# Computed electron affinity, ionisation energy and band gap across films that contain chlorine

This table collects 13 films that contain chlorine. Their electron affinity, ionisation energy and band gap were calculated with GPAW at the PBE0@PBE level. Structure relaxation was done in an earlier step, using r2SCAN.

```
crystal,crystal structure,film,electron affinity (eV),ionisation energy (eV),band gap (eV)
Ba2TlPCl2(11-20),P-6m2,6.6 Å,1.9,3.410,1.49
Cs2TeCl6(111),Fm-3m,18.1 Å,2.7,6.907,4.20
KCl(110),CsCl type,7.9 Å,0.8,6.922,6.16
BaClF(100),P4/nmm,6.5 Å,0.7,7.161,6.47
AgCl(001),rock salt,5.5 Å,3.7,7.339,3.62
Li3ICl2(110),I4/mmm,11.0 Å,1.0,7.437,6.48
RbK2Cl3(010),Immm,6.4 Å,0.7,7.519,6.79
Na3BrCl2(110),I4/mmm,11.4 Å,1.2,7.841,6.66
NaCl(001),rock salt,14.0 Å,1.0,8.136,7.16
KClO3(010),P2_1/m,11.2 Å,0.6,8.187,7.62
BaCl2(001),Pnma,9.4 Å,1.0,8.247,7.26
Rb2SnCl6(111),Fm-3m,5.8 Å,3.3,8.310,5.06
CsClO4(001),F-43m,12.1 Å,0.7,8.746,8.07
```

Crystals with a higher ionisation energy tend to have a larger band gap as well, though not in every case. The trend does not hold for Rb2SnCl6(111) and RbK2Cl3(010). Rb2SnCl6(111) has a higher ionisation energy than RbK2Cl3(010) (8.310 eV and 7.519 eV). Its band gap of 5.06 eV is still smaller than the 6.79 eV of RbK2Cl3(010). Although AgCl(001) and Li3ICl2(110) match closely in ionisation energy, at 7.339 eV and 7.437 eV, they differ clearly in band gap, at 3.62 eV and 6.48 eV.